This table covers 11 bismuth-doped crystals. For each, it gives the maximum gap near the Fermi level, substitution energy, change in volume per atom and distance to the site's neighbours, calculated with LDA in CP2K 2026.2.

```
crystal   crystal structure                                                                defect  max. gap near the Fermi level (eV)  substitution energy (eV)  change in volume (%)  mean distance to neighbours (Å)
GeSiC2                P-4m2                                            Bi-doped, cell of 32 atoms                               1.443                       4.9                  2.95                           2.1537
SnO2               I4_1/amd                                            Bi-doped, cell of 30 atoms                               1.043                       3.2                  3.12                           2.1759
PbO                  P6_3mc                                            Bi-doped, cell of 32 atoms                               1.087                       1.2                 -0.32                           2.2200
ZnPbS2                 R-3m  Bi-doped, −4.5% biaxial strain in the (0001) plane, cell of 32 atoms                               0.555                       1.1                 -0.58                           2.5896
Si9Ge                   R3m                                            Bi-doped, cell of 40 atoms                               0.219                       1.6                  1.42                           2.5936
GaS                    R-3m                                            Bi-doped, cell of 52 atoms                               1.033                       2.8                  1.81                           2.6017
SiGe            zinc blende                                            Bi-doped, cell of 32 atoms                               0.428                       1.4                  2.24                           2.6644
SiGe2                 I-4m2                                            Bi-doped, cell of 30 atoms                               0.461                       1.4                  2.43                           2.6681
MgSnAsP          I2_12_12_1                                            Bi-doped, cell of 32 atoms                               0.306                       1.3                  1.29                           2.7205
MgSc2Se4           I4_1/amd                                            Bi-doped, cell of 28 atoms                               0.678                       3.1                  2.52                           2.7432
TiSnS4                P-3m1  Bi-doped, −1.2% biaxial strain in the (0001) plane, cell of 24 atoms                               0.257                       2.2                  1.19                           2.9358
```

The maximum gap near the Fermi level largely runs against the distance to the site's neighbours. Crystals with a larger distance to the site's neighbours mostly show a smaller maximum gap near the Fermi level. Bi-doped MgSc2Se4 and Bi-doped Si9Ge go against this trend. The distance to the site's neighbours of Bi-doped MgSc2Se4 is larger (2.7432 Å against 2.5936 Å). Yet its maximum gap near the Fermi level is larger: 0.678 eV against 0.219 eV.

The defects are neutral, and their energies are given for exchange of atoms with the pure elements.